Computed minimum optical phonon frequency, shear modulus and Poisson's ratio for crystals that contain molybdenum

This table collects PET-OMAD-S results for the minimum optical phonon frequency, shear modulus and Poisson's ratio of 10 crystals that contain molybdenum. I performed the calculations with UPET.

| crystal | min. optical phonon at Γ (cm⁻¹) | shear modulus (GPa) | Poisson's ratio |
|---|---|---|---|
| TiTa2MoSi4 (Pmm2) | 82.5 | 53.8 | 0.362 |
| AgMo3 (P2/m) | 57.5 | 66.6 | 0.362 |
| TaWMo2 (P2/m) | 135.1 | 89.0 | 0.341 |
| NbMoSi (Fmmm) | 132.7 | 96.2 | 0.289 |
| WMo3 (P4/mmm) | 132.4 | 100.1 | 0.334 |
| TaWMoP3 (P3m1) | 121.3 | 116.3 | 0.274 |
| HfTaMoC3 (Imm2) | 74.6 | 131.5 | 0.300 |
| WMoC (I-4m2) | 108.8 | 136.5 | 0.294 |
| WMoSi2Ge2 (Cm) | 142.4 | 146.9 | 0.196 |
| Ti2MoCN2 (I4/mmm) | 146.7 | 155.1 | 0.253 |

I observe a tendency for the Poisson's ratio to decrease as the minimum optical phonon frequency increases, with some exceptions. An exception: TaWMo2 has a higher minimum optical phonon frequency than TaWMoP3 (135.1 cm⁻¹ against 121.3 cm⁻¹), yet its Poisson's ratio of 0.341 is higher than the 0.274 of TaWMoP3. Averaged over the 5 crystals that contain tungsten, the minimum optical phonon frequency is 128.0 cm⁻¹. The remaining crystals average 98.8 cm⁻¹. At the upper end of the minimum optical phonon frequency values lies Ti2MoCN2 with 146.7 cm⁻¹. At the lower end lies AgMo3 with 57.5 cm⁻¹.